Below are the electron affinity and band gap of 11 films with (001) faces. The values are results of PBE calculations carried out with CP2K. Structural relaxation had been carried out beforehand with PBEsol.

| crystal | crystal structure | film | electron affinity (eV) | band gap (eV) |
|---|---|---|---|---|
| MoPbO4(001) | I4_1/a | 9.0 Å | 4.499 | 2.4 |
| TaNO(001) | C2/m | 6.4 Å | 4.066 | 2.0 |
| HfO2(001) | – | 10 Å, O at the surface | 3.662 | 3.7 |
| ZrS2(001) | P2_1/c | 12.4 Å | 4.483 | 1.0 |
| Si(001) | diamond | 12.2 Å, H-capped | 3.747 | 1.2 |
| YNbO4(001) | P2_1 | 10.6 Å | 0.894 | 2.6 |
| TaInSe2S2(001) | P2_1/c | 12.7 Å | 5.534 | 0.3 |
| CaF2(001) | Pnma | 13.9 Å | 1.018 | 6.6 |
| MgTi2O5(001) | Cmcm | 5.0 Å | 3.247 | 2.7 |
| SnF2(001) | P4_12_12 | 10.3 Å | 2.542 | 2.9 |
| ZnP2(001) | P4_32_12 | 18.4 Å | 3.518 | 1.4 |

The band gap and the electron affinity tend to change in opposite directions: crystals with a larger band gap mostly have a smaller electron affinity. This does not hold for MoPbO4(001) and Si(001): MoPbO4(001) has the larger band gap of the two, 2.4 eV compared with 1.2 eV, while its electron affinity of 4.499 eV is larger than the 3.747 eV of Si(001). HfO2(001) and YNbO4(001) form another exception. Although HfO2(001) has a larger band gap than YNbO4(001) (3.7 eV and 2.6 eV), the electron affinity of HfO2(001) (3.662 eV) is larger than that of YNbO4(001) (0.894 eV). With 5.534 eV, TaInSe2S2(001) has the largest electron affinity in the table, while YNbO4(001) has the smallest, 0.894 eV.